Calculated Young's modulus, Poisson's ratio and volume per atom for crystals that contain zinc

For 14 crystals that contain zinc, Young's modulus, Poisson's ratio and volume per atom were calculated with MACE-MPA-0, using MACE. The results are collected below.

| crystal | structure | Young's modulus (GPa) | Poisson's ratio | volume per atom (Å³) |
|---|---|---|---|---|
| Mg3ZnCd2O6 | P1 | 85 | 0.3516 | 13.7 |
| Zn2AgBiO4 | Pmc2_1 | 42 | 0.3994 | 14.2 |
| Zn3Cu2O5 | R3m | 72 | 0.4055 | 12.1 |
| ZnSiN2 | R3m | 221 | 0.2740 | 10.9 |
| Mg2ZnCd3Te2Se4 | Cm | 43 | 0.3288 | 30.1 |
| MgZn3Cd3O7 | Cm | 80 | 0.3725 | 14.1 |
| Li4ZnGeO4 | C2/m | 96 | 0.2686 | 10.8 |
| ZnAg2SnS4 | I-42m | 45 | 0.3548 | 23.6 |
| ZnCr4FeS8 | F-43m | 84 | 0.2932 | 17.9 |
| ZnCd4Te5 | Imm2 | 35 | 0.3348 | 35.3 |
| Zn3Al6In | P1 | 33 | 0.4101 | 17.4 |
| Mg3Zn5Se8 | Pm | 56 | 0.3197 | 25.1 |
| ZnBe3Se2S2 | P3m1 | 109 | 0.2743 | 17.6 |
| MgZnGeS4 | Imma | 53 | 0.3685 | 20.0 |

No crystal in the table exceeds the Poisson's ratio of Zn3Al6In, 0.4101, and none falls below that of Li4ZnGeO4, 0.2686. For most crystals, the higher the Poisson's ratio, the lower the Young's modulus.

Compare Zn3Cu2O5 and ZnCd4Te5. With 0.4055, the Poisson's ratio of Zn3Cu2O5 is higher than the 0.3348 of ZnCd4Te5, yet its Young's modulus, 72 GPa, is higher than 35 GPa. A further case is MgZn3Cd3O7 against Mg2ZnCd3Te2Se4. Although MgZn3Cd3O7 has the higher Poisson's ratio (0.3725 versus 0.3288), its Young's modulus is higher, at 80 GPa compared with 43 GPa for Mg2ZnCd3Te2Se4. With Poisson's ratios of 0.2740 and 0.2743, ZnSiN2 and ZnBe3Se2S2 are close in Poisson's ratio. Their Young's moduli, 221 GPa and 109 GPa, differ clearly. Whether every crystal listed here can actually be made is not settled by these calculations. Some of them are known only on paper.